The minimum direct gap, density and volume per atom of crystals that contain fluorine

Below you will find 15 crystals that contain fluorine. Their minimum direct gap, density and volume per atom were calculated with r2SCAN+D3(BJ), and the unnamed code was the program used.

\begin{tabular}{lrrr}
\hline
crystal & minimum direct gap (eV) & density (g/cm³) & volume per atom (Å³) \\
\hline
PbH22C16Br6N2F2 (P-1) & 1.32 & 2.63 & 12.4 \\
ScAuF4 (Cmmm) & 1.37 & 5.45 & 16.1 \\
BaCdPF (P4/nmm) & 1.45 & 5.63 & 22.1 \\
PH2C8OF3 (P-1) & 1.66 & 1.90 & 11.8 \\
PH2SeC8F3 (P-1) & 1.68 & 2.31 & 12.7 \\
PH2C8SF3 (P-1) & 1.85 & 1.97 & 12.3 \\
BaYSe2F (P4/mmm) & 2.22 & 4.99 & 26.8 \\
SnAs2H22C16Br6F2 (P-1) & 2.34 & 2.49 & 13.6 \\
H2C8SNF3 (P-1) & 2.44 & 1.90 & 11.7 \\
SiH22C16Br6N2F2 (P-1) & 2.81 & 2.26 & 11.8 \\
ZnH10C10N2F4 (P2\_1/c) & 3.00 & 1.96 & 9.4 \\
CdF2 (fluorite) & 4.33 & 6.44 & 12.9 \\
PaRbF6 (Cmme) & 4.62 & 4.68 & 19.1 \\
LaF3 (Pnma) & 7.30 & 5.74 & 14.2 \\
SiF4 (C2/c) & 8.95 & 2.55 & 13.6 \\
\hline
\end{tabular}

A quick scan shows that the volume per atom ranges from 9.4 Å³ for ZnH10C10N2F4 up to 26.8 Å³ for BaYSe2F. As a general pattern, the density tends to be higher where the volume per atom is larger. Some crystals may not follow it.

Exceptions do occur, such as PaRbF6 compared with CdF2. With 19.1 Å³ against 12.9 Å³, PaRbF6 has the larger volume per atom, but its density (4.68 g/cm³) is lower than that of CdF2 (6.44 g/cm³). To get the density, take the mean atomic mass (in u), divide it by the volume per atom (in Å³), and multiply by 1.6605. The result is in g/cm³. Of the crystals listed, 8 contain carbon. Their mean volume per atom is 12.0 Å³, while the others have a mean of 17.8 Å³. Compare PH2SeC8F3 and CdF2: their volume per atom is nearly the same (12.7 Å³ and 12.9 Å³), but their density differs clearly (2.31 g/cm³ and 6.44 g/cm³).